### Electron affinity and minimum direct gap of films with (11-20) faces

The electron affinity and minimum direct gap in this table come from revPBE+D3(BJ) calculations in SIESTA 5.4.2 and cover 7 films with (11-20) faces. I used structures that had already been relaxed with PBEsol.

```
crystal,crystal structure,film,electron affinity (eV),minimum direct gap (eV)
Al3In2As2P3(11-20),R3m,6.1 Å,4.67,0.6
GaAlSb2(11-20),R3m,8.7 Å,3.76,1.1
MgGeN2(11-20),P3m1,9.6 Å,3.53,0.9
MgZn3CdS5(11-20),R3m,7.8 Å,3.10,2.8
LaGaO3(11-20),R-3c,8.3 Å,3.05,2.9
AlB2N3(11-20),P3m1,8.2 Å,2.87,2.4
Li2Ag2BrCl3(11-20),R3m,5.7 Å,2.51,2.9
```

Electron affinity ranges from 2.51 eV for Li2Ag2BrCl3(11-20) up to 4.67 eV for Al3In2As2P3(11-20). Where the minimum direct gap is larger, the electron affinity is usually smaller. GaAlSb2(11-20) does not fit the trend. Compared with MgGeN2(11-20), its minimum direct gap is larger (1.1 eV against 0.9 eV), while its electron affinity is larger (3.76 eV against 3.53 eV). The 3 crystals that contain aluminium have a mean electron affinity of 3.77 eV. The others average 3.05 eV.